Crystals of space group P-43m: Debye temperature, longitudinal speed of sound, Young's modulus and bulk modulus

Using PET-OMat-S in UPET, we obtain the Debye temperature, longitudinal speed of sound, Young's modulus and bulk modulus of 9 crystals of space group P-43m. The table below lists the results.

| crystal | elastic Debye temperature (K) | longitudinal speed of sound (km/s) | Young's modulus (GPa) | bulk modulus (GPa) |
|---|---|---|---|---|
| Si3Sb4 | 242.8 | 4.0 | 60.39 | 43 |
| Ga4Sb3P | 268.8 | 4.2 | 76.43 | 50 |
| Si7C | 653.1 | 8.8 | 161.52 | 102 |
| Li4Ga4Si3Ge | 441.5 | 5.7 | 108.71 | 64 |
| Ga4SbP3 | 351.2 | 5.1 | 100.89 | 64 |
| Na3SrYSe4 | 175.5 | 3.7 | 24.19 | 30 |
| Mg3Cu3P4 | 328.5 | 5.5 | 64.05 | 75 |
| LiAg3Cl4 | 125.6 | 3.0 | 13.02 | 27 |
| Cu3AsSe4 | 209.4 | 4.0 | 46.07 | 64 |

- Crystals with a higher longitudinal speed of sound tend to have a higher bulk modulus as well, though the relation is not strict.
- Ga4Sb3P and Cu3AsSe4 go against this tendency: Ga4Sb3P has the higher longitudinal speed of sound (4.2 km/s against 4.0 km/s), yet its bulk modulus is lower (50 GPa against 64 GPa).
- The bulk modulus ranges from 27 GPa for LiAg3Cl4 to 102 GPa for Si7C.